For 8 crystals that contain oxygen the c/a ratio, minimum direct gap and volume per atom were computed with PBE, using the unnamed code, and the results are listed below. Unlike the other columns, the mean atomic mass does not depend on the calculations. It is given by the formula.

```
crystal	structure	c/a	minimum direct gap (eV)	mean atomic mass (u)	volume per atom (Å³)
Al2O3	corundum	2.73	5.8	20.39	8.8
LiNbO3	R-3c	2.64	2.6	29.57	10.9
CuCrO2	R-3m	5.68	1.3	36.88	11.2
ZrO2	P4_2/nmc	1.46	4.1	41.07	11.6
BaTiO3	P4mm	1.05	2.4	46.64	13.3
BiVO4	I4_1/a	2.28	2.3	53.99	13.1
SnTeO3	R3c	2.18	2.6	58.86	17.5
HfO2	P4_2/nmc	1.46	4.7	70.16	11.4
```

The volume per atom and the c/a ratio broadly run in opposite directions here. A larger volume per atom usually means a smaller c/a ratio, though not in every case. An example that does not fit is BiVO4 against HfO2: 13.1 Å³ against 11.4 Å³ in volume per atom, but 2.28 against 1.46 in c/a ratio, so the c/a ratio of BiVO4 is larger.